For 13 films that contain fluorine, the ionisation energy, band gap, electron affinity and surface energy were calculated with PBE, using Quantum ESPRESSO, and the results are collected in the following table.

```
crystal         crystal structure    film  ionisation energy (eV)  band gap (eV)  electron affinity (eV)  surface energy (J/m²)
HfNF(100)                  Pmn2_1   6.6 Å                     4.9          2.139                    2.74                  1.540
LaTaN2F2(110)              Cmc2_1   7.5 Å                     4.9          2.734                    2.20                  0.795
LaOF(110)            half-Heusler   6.1 Å                     4.5          3.349                    1.12                  0.726
SrAgSeF(100)               P4/nmm  10.5 Å                     3.8          0.674                    3.12                  0.602
Na3HF2(100)                  C2/m   5.0 Å                     4.3          3.218                    1.08                  0.537
CdF2(110)                fluorite   5.8 Å                     7.2          2.630                    4.53                  0.530
CaF2(010)                    Pnma   5.5 Å                     8.5          6.752                    1.78                  0.483
SnF2(001)                P4_12_12   6.4 Å                     5.6          2.842                    2.73                  0.315
BaF2(111)                fluorite   7.2 Å                     7.2          6.007                    1.21                  0.272
RbNaTiF6(110)               F-43m  12.0 Å                     8.3          4.385                    3.95                  0.263
Na3Ag2F5(010)                Immm   9.7 Å                     5.0          1.459                    3.58                  0.215
Cs2PdI2F4(100)               C2/m   4.4 Å                     5.3          0.752                    4.55                  0.116
CsSbF6(11-20)                 R-3  12.2 Å                     9.4          5.006                    4.43                  0.070
```

Of the crystals listed, HfNF(100) has the highest surface energy (1.540 J/m²), while CsSbF6(11-20) has the lowest surface energy (0.070 J/m²). A tendency can be seen in the table: where the ionisation energy is higher, the surface energy is usually lower. If CaF2(010) is compared with Cs2PdI2F4(100), the tendency is seen to be reversed. The ionisation energy of CaF2(010) (8.5 eV) is higher than that of Cs2PdI2F4(100) (5.3 eV), whereas its surface energy (0.483 J/m²) is higher than that of Cs2PdI2F4(100) (0.116 J/m²).